# Crystals that contain arsenic and their calculated maximum zone-centre phonon frequency without LO shift, volume per atom and minimum optical phonon frequency

We consider 13 crystals that contain arsenic. Their maximum zone-centre phonon frequency without LO shift, volume per atom and minimum optical phonon frequency, given in the table, are results of PBEsol calculations carried out in VASP.

| crystal | structure | max. phonon at Γ, no LO shift (cm⁻¹) | volume per atom (Å³) | min. optical phonon at Γ (cm⁻¹) |
|---|---|---|---|---|
| CsAsCl4 | Cmmm | 272.89 | 34.05 | -136 |
| Mg6BiAs3 | R-3m | 329.57 | 24.86 | -56 |
| YGaAs2 | P-4m2 | 224.29 | 27.72 | 38 |
| GaInSbAs | R3m | 240.05 | 28.41 | 42 |
| Al3InSb2As2 | Pmm2 | 346.39 | 27.24 | 45 |
| SrIrAs | P6_3/mmc | 249.32 | 22.76 | 52 |
| Ga4Sb3As | I-42m | 239.56 | 27.02 | 56 |
| Ga4AsP3 | R3m | 373.88 | 20.70 | 59 |
| GaAsN2 | P3m1 | 736.84 | 14.42 | 69 |
| Al2Ga2As3P | P-4m2 | 417.31 | 22.17 | 70 |
| B4Sb2AsP | P3m1 | 746.02 | 15.21 | 79 |
| Ga3AsP2 | Imm2 | 369.58 | 20.89 | 85 |
| PtAs2 | Pa-3 | 280.80 | 17.85 | 101 |

The volume per atom ranges from 14.42 Å³ for GaAsN2 to 34.05 Å³ for CsAsCl4. On the whole, crystals with a larger volume per atom have a lower minimum optical phonon frequency. One exception is Ga3AsP2. Its volume per atom of 20.89 Å³ exceeds the 14.42 Å³ of GaAsN2, while its minimum optical phonon frequency, at 85 cm⁻¹, is higher than that of GaAsN2, at 69 cm⁻¹. Consider, too, GaInSbAs and Mg6BiAs3. Here GaInSbAs has the larger volume per atom, 28.41 Å³ against 24.86 Å³, while its minimum optical phonon frequency of 42 cm⁻¹ is higher than that of Mg6BiAs3 (-56 cm⁻¹). The mean volume per atom is 19.74 Å³ among the 4 crystals that contain phosphorus and 24.93 Å³ among the rest.

The phonon frequencies in the table include negative values. These correspond to imaginary frequencies, so the structure cannot be regarded as stable in this form.